Below are 12 crystals of space group R-3m that contain fluorine, each with its volume per atom, density and band gap as calculated with r2SCAN in VASP 6.6.1.

| crystal | volume per atom (Å³) | density (g/cm³) | band gap (eV) |
|---|---|---|---|
| YSeF | 21.9 | 4.7 | 3.029 |
| MnTl4SnF12 | 17.4 | 6.5 | 2.814 |
| BaCaF4 | 16.8 | 4.2 | 7.004 |
| Cs4CdNi3F12 | 16.6 | 5.2 | 2.975 |
| BaPbF6 | 15.8 | 6.0 | 3.719 |
| ScHgF4 | 14.1 | 6.3 | 0.000 |
| CuBiF4 | 14.0 | 6.9 | 1.062 |
| ScAuF4 | 13.5 | 6.5 | 0.843 |
| CuSbF4 | 13.4 | 5.4 | 1.163 |
| ScAgF4 | 13.1 | 4.8 | 2.858 |
| ScCuF4 | 11.7 | 4.4 | 1.065 |
| LiScF4 | 11.0 | 3.2 | 6.559 |

- The table shows a tendency for the density to decrease as the band gap increases.
- The tendency does not hold between BaPbF6 and ScCuF4: the band gap is 3.719 eV for BaPbF6 and 1.065 eV for ScCuF4, but the density is 6.0 g/cm³ for BaPbF6 and 4.4 g/cm³ for ScCuF4, so BaPbF6 has the higher density.
- The 3 crystals that contain copper have a mean band gap of 1.097 eV, the others a mean of 3.311 eV.